For 13 crystals of space group Pm, the density and volume per atom were calculated with MACE-MPA-0+D3(BJ) using MACE 0.3.16. The results are tabulated below. Unlike the other columns, the mean atomic mass came from the formula rather than from the calculations.

| crystal | density (g/cm³) | volume per atom (Å³) | mean atomic mass (u) |
|---|---|---|---|
| W3MoTeSe3S4 | 8.03 | 19.7 | 95 |
| Ta3SbO10 | 6.95 | 14.1 | 59 |
| PtSnSe2S2 | 6.80 | 21.8 | 89 |
| ZnSnO2 | 6.20 | 14.5 | 54 |
| HfZnAl2N4 | 6.18 | 11.9 | 44 |
| HfTi2SiO8 | 5.79 | 10.3 | 36 |
| CaZrTiPbO6 | 5.76 | 13.9 | 48 |
| Si2GeSnO8 | 5.53 | 9.4 | 31 |
| In4TeSe2S | 5.27 | 30.6 | 97 |
| Zn4CdHgS6 | 4.96 | 21.4 | 64 |
| GaInSeS | 4.72 | 26.0 | 74 |
| ZnAl2GeN4 | 4.61 | 11.2 | 31 |
| LiScNbAlO6 | 3.60 | 12.3 | 27 |

Across the table, the volume per atom ranged from 9.4 Å³ for Si2GeSnO8 to 30.6 Å³ for In4TeSe2S. A higher mean atomic mass tended to go with a larger volume per atom. An exception appeared between HfTi2SiO8 and LiScNbAlO6. The mean atomic mass was 36 u for HfTi2SiO8 and 27 u for LiScNbAlO6, but the volume per atom was 10.3 Å³ and 12.3 Å³, so the volume per atom of HfTi2SiO8 was smaller. The mean volume per atom was 23.9 Å³ for the 5 crystals that contain sulfur and 12.2 Å³ for all other entries.